Below are calculated Debye temperature and Young's modulus for 8 crystals of space group R3m. The values come from PET-OMat-S calculations run in UPET. The mean atomic mass follows directly from the composition and is not a calculated quantity.

```
crystal      mean atomic mass (u)  elastic Debye temperature (K)  Young's modulus (GPa)
Hf2Ti2N3                    70.68                         447.00                  240.5
Hf2Nb2N3                    83.54                         423.07                  250.8
TiCoPd3Si10                 47.13                         381.47                  110.0
Ta3Mn3Al2                   95.20                         308.67                  148.0
Ni3Ag4Rh                    88.81                         295.96                  126.8
BaHfCCl                     90.82                         281.20                   99.1
In4As2PN                    81.76                         251.28                   68.0
VCu3Se3S                    63.82                         247.40                   53.6
```

Hf2Nb2N3 marks the upper end of the Young's modulus range with 250.8 GPa, and VCu3Se3S the lower end with 53.6 GPa. The Debye temperature follows the Young's modulus in most cases: a higher Young's modulus, a higher Debye temperature. The trend does not hold for Hf2Nb2N3 compared with Hf2Ti2N3. With a Young's modulus of 250.8 GPa against 240.5 GPa, Hf2Nb2N3 still has the lower Debye temperature, 423.07 K against 447.00 K. The 3 crystals that contain hafnium have a mean Young's modulus of 196.8 GPa. For the others, the mean is 101.3 GPa.